The table covers 8 crystals that contain silver. For each one it lists the volume per atom and Poisson's ratio, as calculated in MACE with MACE-MPA-0.

```
crystal              volume per atom (Å³)  Poisson's ratio
LaV2AgO6 (P4/mmm)                   11.90             0.35
InNi2Ag (P4/mmm)                    14.78             0.34
Na5Ag3O4 (I4/mmm)                   16.90             0.24
AgHg4Pd4 (I4/mmm)                   18.40             0.38
NaLi4Ag3S4 (P-43m)                  18.74             0.34
Cu2AgAuSn2 (P4/mmm)                 18.85             0.39
Ag3IO (Pm-3m)                       19.83             0.43
AgTeSe2 (I4/mmm)                    23.99             0.33
```

The Poisson's ratio runs from 0.24 for Na5Ag3O4 up to 0.43 for Ag3IO. In this table there is no clear relation between volume per atom and Poisson's ratio.